# Point defects in crystals that contain arsenic: maximum shift of a host atom and defect formation energy from calculation

The maximum shift of a host atom and defect formation energy shown for these 13 point defects in crystals that contain arsenic are calculated values, obtained with PET-OMat-S+D3(BJ) in UPET.

```
crystal	crystal structure	defect	max. shift of a host atom (Å)	defect formation energy (eV)
GaAlAs2	Cm	As vacancy (site 1 of 4), cell of 35 atoms	0.3	3.369
GaAs	zinc blende	Ga interstitial, cell of 33 atoms	0.2	3.287
Al4Ga2As3P3	Pm	Ga-on-Al antisite (site 1 of 4), cell of 24 atoms	0.0	0.309
Al2AsP	R3m	Al vacancy (next to 1 As and 3 P), cell of 27 atoms	0.3	4.974
Ga3InAs4	Amm2	As vacancy (next to 4 Ga), cell of 31 atoms	0.7	3.172
Li4Zn4As3P	P-43m	Zn vacancy, cell of 23 atoms	0.1	2.233
ZnSiAs2	I-42d	Zn-on-Si antisite, −1% biaxial strain in the (001) plane, cell of 32 atoms	0.1	0.889
Al4SbAs2P	Pmm2	P-on-Sb antisite, cell of 32 atoms	0.2	-1.020
Ga4In2As3P3	Cm	As-on-In antisite (next to 2 As and 2 P), cell of 24 atoms	0.2	1.488
Ga2InAsP2	Cm	In vacancy, cell of 35 atoms	0.4	3.635
Al4GaAs5	Imm2	Al interstitial, cell of 31 atoms	0.3	3.213
BaZnAsF	P4/nmm	Zn vacancy, cell of 31 atoms	0.1	1.881
Al2GaSb2As	Imm2	Ga-on-Sb antisite, cell of 30 atoms	0.2	1.699
```

- Sorting the table by maximum shift of a host atom reveals a broad trend: crystals with a larger maximum shift of a host atom mostly have a higher defect formation energy too.
- One pair that goes against it is the P-on-Sb antisite in Al4SbAs2P and the Zn vacancy in Li4Zn4As3P. Although the P-on-Sb antisite in Al4SbAs2P has the larger maximum shift of a host atom, 0.2 Å compared with 0.1 Å, its defect formation energy of -1.020 eV is lower than the 2.233 eV of the Zn vacancy in Li4Zn4As3P.
- Across the table, defect formation energies run from -1.020 eV for the P-on-Sb antisite in Al4SbAs2P to 4.974 eV for the Al vacancy in Al2AsP.

The defects are neutral, and their energies refer to atoms exchanged with the pure elements.